8 crystals that contain gold with their density of states near the Fermi level and volume per atom, calculated with PBE in VASP. PBE usually gives volumes slightly larger than measured, and so densities slightly too low.

```
crystal        structure  DOS within 0.2 eV of the Fermi level (states/eV per atom)  volume per atom (Å³)
Li3AuI4           I4/mmm                                                      0.091                 28.03
Au3AsSe4           I-42m                                                      0.507                 26.47
In2Au3Sn3             Pm                                                      0.431                 24.99
In2Au3Sn2           C2/m                                                      0.456                 24.32
ErAlAu      half-Heusler                                                      2.365                 24.19
Hf4CuAu             C2/m                                                      0.493                 19.74
Li3AuCl4          I4/mmm                                                      0.086                 19.20
Al2Ga2CoAu          R-3m                                                      0.514                 17.17
```

ErAlAu has the highest density of states near the Fermi level (2.365 states/eV per atom), and Li3AuCl4 has the lowest density of states near the Fermi level (0.086 states/eV per atom). Between density of states near the Fermi level and volume per atom there is no clear trend in these data. Similar density of states near the Fermi level, different volume per atom: Au3AsSe4 has 0.507 states/eV per atom and 26.47 Å³, Al2Ga2CoAu has 0.514 states/eV per atom and 17.17 Å³.